Listed below are 11 crystals of space group R3m and their elastic constant C11 and elastic constant C12, each computed in MACE with MACE-MPA-0.

```
crystal      C11 (GPa)  C12 (GPa)
TaNb2VC3        478.36        183
MgScGaO4        241.64        124
ZnSiN2          294.42        106
Mg3GaInO6       195.81        105
CdCoO2          155.45        100
Sc3In2N5        195.36         99
SrCu3AuSb2      109.41         51
GaIn4P5         113.10         48
Al2Ga2Sb3P       94.06         37
In5B2Sb7         67.26         33
SnPb4Te2Se3      68.77         24
```

The elastic constants C12 range from 24 GPa for SnPb4Te2Se3 to 183 GPa for TaNb2VC3. When the crystals are compared in pairs, the one with the higher elastic constant C11 usually also has the higher elastic constant C12. A counterexample is ZnSiN2, whose elastic constant C11 (294.42 GPa) is higher than that of MgScGaO4 (241.64 GPa) but whose elastic constant C12 (106 GPa) is lower than the value for MgScGaO4 (124 GPa). For the subset of 3 crystals that contain antimony, the average elastic constant C12 amounts to 40 GPa, whereas the other crystals average 99 GPa.